The distance to the site's neighbours, change in volume per atom and maximum gap near the Fermi level below were calculated for 8 aluminium-doped crystals that contain sulfur with PBE+D3(BJ), using VASP.

```
crystal    crystal structure                                                                defect  mean distance to neighbours (Å)  change in volume (%)  max. gap near the Fermi level (eV)
WMoTe2S2               P-6m2                                            Al-doped, cell of 24 atoms                             2.44                   0.1                                0.46
PtSeS                   P3m1                                            Al-doped, cell of 24 atoms                             2.52                  -1.4                                0.20
ZrSn2Se5S               P3m1                                            Al-doped, cell of 36 atoms                             2.59                  -2.3                                0.24
GaIn3S4                 P3m1                                            Al-doped, cell of 32 atoms                             2.40                  -1.3                                0.95
SnS2               CdI2 type  Al-doped, −1.2% biaxial strain in the (0001) plane, cell of 27 atoms                             2.45                  -3.9                                1.06
PtSnS4                  P2/m                                            Al-doped, cell of 24 atoms                             2.43                  -5.0                                0.46
Ga3InS4                 P3m1                                            Al-doped, cell of 32 atoms                             2.35                  -0.1                                1.35
Sn4Se3S5                P3m1                                            Al-doped, cell of 36 atoms                             2.47                  -3.1                                0.39
```

- Maximum gap near the Fermi level ranges from 0.20 eV for Al-doped PtSeS to 1.35 eV for Al-doped Ga3InS4.
- As distance to the site's neighbours rises, maximum gap near the Fermi level mostly falls.
- Compare Al-doped SnS2 with Al-doped PtSnS4. With 2.45 Å, Al-doped SnS2 has the larger distance to the site's neighbours (against 2.43 Å), yet its maximum gap near the Fermi level of 1.06 eV is larger than the 0.46 eV of Al-doped PtSnS4.
- Mean maximum gap near the Fermi level: 0.28 eV for the 3 crystals that contain selenium, 0.86 eV for the rest.